Computed band gaps of crystals of space group P4/mmm that contain oxygen

We ran LAK calculations in VASP 6.6.1 on 9 crystals of space group P4/mmm that contain oxygen, and the table shows the resulting band gaps. The crystal structures used here had been relaxed beforehand with LDA. Unlike the other columns, the mean atomic mass comes straight from the formula rather than from the calculations.

| crystal | band gap (eV) | mean atomic mass (u) |
|---|---|---|
| Ba2HfPbO6 | 1.248 | 76 |
| BaSrHf2O6 | 4.565 | 68 |
| Ba2ZrPbO6 | 2.476 | 67 |
| SrCaHf2O6 | 4.594 | 58 |
| Sr2NbPbO6 | 0.000 | 57 |
| W3MoO12 | 0.695 | 52 |
| La2AlFeO6 | 0.000 | 46 |
| BaSrTi2O6 | 2.495 | 42 |
| Na2TaNbO6 | 2.348 | 42 |

The mean atomic mass does not follow the band gap in any recognisable pattern across this set. If we separate out the 3 crystals that contain hafnium, their mean band gap is 3.469 eV, against 1.336 eV for the remainder of the table. A similar band gap does not guarantee a similar mean atomic mass, as Ba2ZrPbO6 and BaSrTi2O6 show. Their band gap values are 2.476 eV and 2.495 eV, but their mean atomic mass values are 67 u and 42 u.